**Table of crystals that contain rhodium with their computed density, Young's modulus and bulk modulus**

For 15 crystals that contain rhodium we calculated the density, Young's modulus and bulk modulus with PET-OMAD-S in UPET, and the table collects the results. The mean atomic mass is not a calculated result. It follows directly from the formula.

| crystal | density (g/cm³) | Young's modulus (GPa) | mean atomic mass (u) | bulk modulus (GPa) |
|---|---|---|---|---|
| Pt3Rh (Cu3Au type) | 19.555 | 231.1 | 172.0 | 271.71 |
| RhSn (NiAs type) | 9.844 | 91.8 | 110.8 | 140.04 |
| TaRh (P4/mmm) | 15.332 | 218.0 | 141.9 | 234.71 |
| ScRh6Te2C2 (Pm) | 9.391 | 84.4 | 85.6 | 139.62 |
| Cd4HgRh2Si (R3m) | 9.575 | 40.8 | 110.5 | 72.50 |
| Rh4Ru3 (C2/m) | 12.642 | 474.2 | 102.1 | 295.43 |
| Rh5Mo (P-62m) | 12.370 | 349.5 | 101.8 | 299.81 |
| RhTe (rock salt) | 9.569 | 79.0 | 115.3 | 123.36 |
| NbRhSi (half-Heusler) | 7.458 | 218.4 | 74.6 | 184.00 |
| RhTe (zinc blende) | 7.603 | 19.7 | 115.3 | 103.10 |
| RhSb2Se8 (P-1) | 6.389 | 53.0 | 88.9 | 46.33 |
| AlCuRh2 (P4/mmm) | 9.652 | 216.1 | 74.1 | 199.50 |
| RhSb3 (Im-3) | 7.852 | 128.6 | 117.0 | 88.96 |
| Ag6RhIr (P-6m2) | 12.333 | 135.8 | 117.8 | 147.81 |
| Na2LiRh3O6 (C2/m) | 6.125 | 156.0 | 38.1 | 123.39 |

The density and the bulk modulus mostly go up together here. Where the density is higher, the bulk modulus is usually higher too. Cd4HgRh2Si and NbRhSi go against the trend. Cd4HgRh2Si has the higher density of the two (9.575 g/cm³ versus 7.458 g/cm³), but its bulk modulus of 72.50 GPa is lower than the 184.00 GPa we get for NbRhSi.

There is a further exception when you compare RhSb3 with Na2LiRh3O6. The density of RhSb3 is higher (7.852 g/cm³ versus 6.125 g/cm³). Its bulk modulus is nevertheless lower, 88.96 GPa against 123.39 GPa for Na2LiRh3O6. Take Cd4HgRh2Si and AlCuRh2, with density values of 9.575 g/cm³ and 9.652 g/cm³. Those are nearly the same, but the bulk modulus comes out as 72.50 GPa for Cd4HgRh2Si and 199.50 GPa for AlCuRh2. Of all the crystals here, Pt3Rh has the highest density, at 19.555 g/cm³, and Na2LiRh3O6 has the lowest, at 6.125 g/cm³.